### Calculated change in volume per atom, maximum gap near the Fermi level and distance to the site's neighbours of point defects in crystals that contain boron

For this screening we calculated the change in volume per atom, maximum gap near the Fermi level and distance to the site's neighbours of 14 point defects in crystals that contain boron using PBEsol as implemented in the unnamed plane-wave code, and the results are collected in the table.

```
crystal      crystal structure                                                               defect  change in volume (%)  max. gap near the Fermi level (eV)  mean distance to neighbours (Å)
B6PN5                     P31m                                                              16.7% C                  -1.9                                3.37                             1.62
B                         R-3m                                           Mn-doped, cell of 48 atoms                   0.3                                0.39                             2.07
KZn2BBr2O3                 R32                                            S-doped, cell of 36 atoms                   0.4                                3.41                             1.86
Ca3LiMgB3N6               R-3m                                            O-doped, cell of 28 atoms                   0.4                                1.21                             1.35
AlGa3InBP6                  P1                                           As-doped, cell of 48 atoms                   0.5                                1.05                             2.44
CuBS2                    I-42d                                                               10% Zn                   0.5                                1.52                             2.29
Al3B2AsP4                  R3m                                            O-doped, cell of 40 atoms                   0.6                                0.22                             2.27
BC2N                    P222_1   O-doped, −0.8% biaxial strain in the (010) plane, cell of 32 atoms                   0.9                                0.76                             1.71
LiGeBO4                    I-4  Hg-doped, −1.2% biaxial strain in the (001) plane, cell of 56 atoms                   2.4                                3.12                             2.28
B3P2N                   Cmc2_1                                            S-doped, cell of 48 atoms                   2.4                                1.42                             1.88
SrB2C2                  I4/mcm                                           Ge-doped, cell of 40 atoms                   3.1                                0.31                             1.82
MgB4                      Pnma                                           Ge-doped, cell of 40 atoms                   4.1                                0.21                             2.06
BaGeB2O6                   R-3                                                               25% Al                   4.2                                3.29                             1.78
YAl3B4O12                  R32                                           In-doped, cell of 40 atoms                   5.0                                4.35                             1.96
```

There is no clear link between the maximum gap near the Fermi level and the distance to the site's neighbours in these results. At the top of the range, the maximum gap near the Fermi level of In-doped YAl3B4O12 is largest, at 4.35 eV. At the bottom sits Ge-doped MgB4, with 0.21 eV.